### Crystals of space group P-3m1 that contain sulfur, with calculated mean nearest-neighbour distance and net spin moment per atom

For 6 crystals of space group P-3m1 that contain sulfur we calculated the mean nearest-neighbour distance and net spin moment per atom with PBE+D3(BJ), using GPAW 26.7.0, and collected the results in the table below. Keep in mind that the mean atomic mass is fixed by the formula alone and is not a calculated result.

| crystal | mean nearest-neighbour distance (Å) | mean atomic mass (u) | net moment per atom (μB) |
|---|---|---|---|
| Hf3VSe4S4 | 2.553 | 85.88 | 0.1 |
| VSn3Se4S4 | 2.588 | 70.93 | 0.1 |
| Nb3VSe4S4 | 2.491 | 64.48 | 0.1 |
| V3Se2S4 | 2.368 | 48.78 | 0.2 |
| Ga2NiS4 | 2.286 | 46.63 | 0.3 |
| VMoS4 | 2.372 | 45.86 | 0.1 |

The mean nearest-neighbour distance ranges from 2.286 Å for Ga2NiS4 to 2.588 Å for VSn3Se4S4. The net spin moment per atom and the mean nearest-neighbour distance mostly move in opposite directions: a larger net spin moment per atom usually comes with a smaller mean nearest-neighbour distance.

Keep in mind that these calculations say nothing about whether each crystal can be made. Some have never been made and exist only on paper.